Calculated values of density and volume per atom are reported here for 20 crystals of space group C2/m that contain nitrogen. They were obtained with Quantum ESPRESSO 7.5 at the PBEsol level. We note that the mean atomic mass follows from the composition and was not computed.

```json
[
  {"crystal": "HfW5N6", "mean atomic mass (u)": 98.48, "density (g/cm³)": 15.3, "volume per atom (Å³)": 10.7},
  {"crystal": "Hf5NbN6", "mean atomic mass (u)": 89.12, "density (g/cm³)": 13.2, "volume per atom (Å³)": 11.2},
  {"crystal": "HgN2", "mean atomic mass (u)": 76.20, "density (g/cm³)": 5.1, "volume per atom (Å³)": 25.0},
  {"crystal": "GaIn3N4", "mean atomic mass (u)": 58.78, "density (g/cm³)": 8.3, "volume per atom (Å³)": 11.8},
  {"crystal": "Y6ScAlN8", "mean atomic mass (u)": 44.84, "density (g/cm³)": 5.6, "volume per atom (Å³)": 13.2},
  {"crystal": "Sc2InN3", "mean atomic mass (u)": 41.13, "density (g/cm³)": 5.9, "volume per atom (Å³)": 11.6},
  {"crystal": "YSc2N3", "mean atomic mass (u)": 36.81, "density (g/cm³)": 5.0, "volume per atom (Å³)": 12.2},
  {"crystal": "LaSc6GaN8", "mean atomic mass (u)": 36.90, "density (g/cm³)": 5.1, "volume per atom (Å³)": 11.9},
  {"crystal": "HfWN2", "mean atomic mass (u)": 97.59, "density (g/cm³)": 15.1, "volume per atom (Å³)": 10.8},
  {"crystal": "Rb4NCl", "mean atomic mass (u)": 65.22, "density (g/cm³)": 2.4, "volume per atom (Å³)": 45.6},
  {"crystal": "Y2InN3", "mean atomic mass (u)": 55.78, "density (g/cm³)": 6.7, "volume per atom (Å³)": 13.7},
  {"crystal": "LaSc6InN8", "mean atomic mass (u)": 39.72, "density (g/cm³)": 5.4, "volume per atom (Å³)": 12.3},
  {"crystal": "HfTi2N3", "mean atomic mass (u)": 52.71, "density (g/cm³)": 8.7, "volume per atom (Å³)": 10.1},
  {"crystal": "ZrHfNb4N6", "mean atomic mass (u)": 60.45, "density (g/cm³)": 9.2, "volume per atom (Å³)": 10.9},
  {"crystal": "Hf4TiN5", "mean atomic mass (u)": 83.19, "density (g/cm³)": 12.5, "volume per atom (Å³)": 11.0},
  {"crystal": "YSc4N5", "mean atomic mass (u)": 33.88, "density (g/cm³)": 4.8, "volume per atom (Å³)": 11.8},
  {"crystal": "YScN2", "mean atomic mass (u)": 40.47, "density (g/cm³)": 5.3, "volume per atom (Å³)": 12.8},
  {"crystal": "Sc3BN4", "mean atomic mass (u)": 25.21, "density (g/cm³)": 4.2, "volume per atom (Å³)": 10.0},
  {"crystal": "AlIn3N4", "mean atomic mass (u)": 53.43, "density (g/cm³)": 7.7, "volume per atom (Å³)": 11.5},
  {"crystal": "AlIn4N5", "mean atomic mass (u)": 55.63, "density (g/cm³)": 7.9, "volume per atom (Å³)": 11.7}
]
```

The density and the mean atomic mass are positively correlated in this set, in that a higher density usually goes together with a higher mean atomic mass. The trend does not hold for Sc2InN3 and Rb4NCl. The density is higher for Sc2InN3 (5.9 g/cm³) than for Rb4NCl (2.4 g/cm³), but the mean atomic mass of Sc2InN3, 41.13 u, is lower than the 65.22 u of Rb4NCl. That Rb4NCl is less dense than Sc2InN3 in spite of its heavier atoms is explained by the room these atoms occupy: the volume per atom of Rb4NCl is 45.6 Å³, against 11.6 Å³. With density defined as mean atomic mass over volume per atom, this is sufficient to reverse the order. HfTi2N3 and HgN2 also run counter to the trend: although the density of HfTi2N3 is higher (8.7 g/cm³ compared with 5.1 g/cm³), its mean atomic mass, at 52.71 u, is lower than that of HgN2, at 76.20 u. Because density equals the mean atomic mass divided by the volume per atom, the larger volume per atom of HgN2 (25.0 Å³, compared with 10.1 Å³ for HfTi2N3) makes it the less dense of the two, even though its atoms are heavier. HgN2 (5.1 g/cm³) and YSc2N3 (5.0 g/cm³) differ little in density. Their mean atomic masses, 76.20 u and 36.81 u, are however clearly distinct. Calculations of this kind do not show whether all of these crystals can be made, and some of them exist only on paper.